Below are 10 sheets that contain sulfur. The band gap and effective hole mass shown for them are r2SCAN results from GPAW 26.7.0.

```
crystal	band gap (eV)	hole mass (mₑ)
GeSn2Se3S3	1.035	0.529
GaGe2SbS5	0.614	0.563
Mo2TeSe2S	1.443	0.627
Pb2SeS	1.825	0.169
WMo3Se2S6	1.639	2.861
Zr3Se2S4	1.310	0.267
Sn6TeSe10S	0.922	0.413
Zr3TeSeS4	1.051	0.272
Ga8TeSe5S2	2.236	0.278
Ge2SeS3	0.521	0.353
```

In the table, WMo3Se2S6 has the largest effective hole mass. That value is 2.861 mₑ. At the other end sits Pb2SeS, with 0.169 mₑ. The effective hole mass and the band gap do not track each other here. Knowing one tells you little about the other.